## Effective hole mass and volume per atom of crystals that contain bismuth

For 13 crystals that contain bismuth, the table gives effective hole mass and volume per atom. The values come from AM05 calculations run in SIESTA.

```
crystal            hole mass (mₑ)  volume per atom (Å³)
NaBiTeSe (P3m1)               0.3                36.505
Tl2BiAsCl8 (Immm)             0.6                33.373
TlBiTeSe (C2/m)               0.1                32.218
BaLaBiCl8 (C2)                1.6                26.689
BaBi2Cl8 (C2/m)               1.2                26.295
AgBiO2 (C2/m)                 1.4                18.505
KTiBiO4 (P4/nmm)              1.1                14.064
ScAlBi2O6 (P-6m2)             1.4                13.920
La2AlBiO6 (R-3)               2.0                13.846
Sc2AlBiO6 (R-3)               2.4                12.398
Li2BiSbO6 (R3)                3.5                12.364
Li2NbBiO6 (R3)                2.2                12.161
Li2VBiO6 (R3)                 1.4                11.302
```

The volume per atom is largest for NaBiTeSe and smallest for Li2VBiO6, at 36.505 Å³ and 11.302 Å³ respectively. As a rule, the entries with a larger effective hole mass are those with a smaller volume per atom. The trend does not hold for BaLaBiCl8 and KTiBiO4. Although the effective hole mass of BaLaBiCl8 is larger (1.6 mₑ versus 1.1 mₑ), its volume per atom is larger (26.689 Å³ versus 14.064 Å³). For the 8 entries that contain oxygen, the mean volume per atom comes to 13.570 Å³, while the rest come to 31.016 Å³.